**Table of maximum gap near the Fermi level and distance to the site's neighbours for point defects in crystals that contain phosphorus**

The table below lists 6 point defects in crystals that contain phosphorus with their maximum gap near the Fermi level and distance to the site's neighbours, all calculated with GAM in VASP.

<table>
<tr><th>crystal</th><th>crystal structure</th><th>defect</th><th>max. gap near the Fermi level (eV)</th><th>mean distance to neighbours (Å)</th></tr>
<tr><td>BP</td><td>wurtzite</td><td>Sb-doped, cell of 72 atoms</td><td>1.199</td><td>2.1468</td></tr>
<tr><td>ZnSnP2</td><td>I-42d</td><td>Ti-doped, cell of 40 atoms</td><td>1.020</td><td>2.4010</td></tr>
<tr><td>CdSnP2</td><td>I-42d</td><td>Ga-doped, cell of 40 atoms</td><td>0.816</td><td>2.4110</td></tr>
<tr><td>ZnP2</td><td>Pna2_1</td><td>Sb-doped, cell of 24 atoms</td><td>1.391</td><td>2.5359</td></tr>
<tr><td>ZnCdSi2P4</td><td>I-4</td><td>Hg-doped, cell of 40 atoms</td><td>1.917</td><td>2.5552</td></tr>
<tr><td>Al4In4AsP7</td><td>P2</td><td>S-doped, cell of 32 atoms</td><td>1.586</td><td>2.5762</td></tr>
</table>

- Sb-doped BP sits at the low end with a distance to the site's neighbours of 2.1468 Å, and S-doped Al4In4AsP7 at the high end with 2.5762 Å.
- There is a tendency for the maximum gap near the Fermi level to be larger where the distance to the site's neighbours is larger.
- Ga-doped CdSnP2 has a larger distance to the site's neighbours than Sb-doped BP (2.4110 Å vs. 2.1468 Å), yet the maximum gap near the Fermi level of Ga-doped CdSnP2 is smaller: 0.816 eV vs. 1.199 eV.